## Crystals of space group P-6m2: Debye temperature, elastic constant C13 and mean nearest-neighbour distance

The table below lists the Debye temperature, elastic constant C13 and mean nearest-neighbour distance of 11 crystals of space group P-6m2. All values were calculated with MACE-MPA-0 in MACE 0.3.16. These results do not indicate whether each crystal can be made. Some of the crystals have so far been described only on paper.

| crystal | elastic Debye temperature (K) | C13 (GPa) | mean nearest-neighbour distance (Å) |
|---|---|---|---|
| KSr2AsCl2 | 198.3 | 5.9 | 3.1338 |
| Na3BrCl2 | 203.5 | 6.9 | 2.9092 |
| Li6CS | 524.0 | 10.3 | 2.1949 |
| Mg2ZnCdAgAu | 193.7 | 33.4 | 2.7663 |
| Sc2GaInSe6 | 186.7 | 40.2 | 2.6511 |
| AgAu2Sn3 | 131.5 | 46.0 | 2.8652 |
| AlNi3Bi | 280.2 | 61.0 | 2.4299 |
| V2SiS2N2 | 567.1 | 74.7 | 2.0675 |
| InCu6Sn | 271.2 | 82.9 | 2.6370 |
| Ni3Cu3Sn2 | 324.5 | 96.1 | 2.6021 |
| Sc2AlInO6 | 545.6 | 110.0 | 2.0163 |

For KSr2AsCl2, the mean nearest-neighbour distance is largest in the table, at 3.1338 Å. For Sc2AlInO6, it is smallest, at 2.0163 Å. When the crystals are compared in pairs, the one with the higher Debye temperature usually has the smaller mean nearest-neighbour distance. Not all crystals follow the trend, as Na3BrCl2 and Sc2GaInSe6 show. The Debye temperature is higher for Na3BrCl2 (203.5 K versus 186.7 K), but the mean nearest-neighbour distance of Na3BrCl2, 2.9092 Å, is larger than that of Sc2GaInSe6, 2.6511 Å.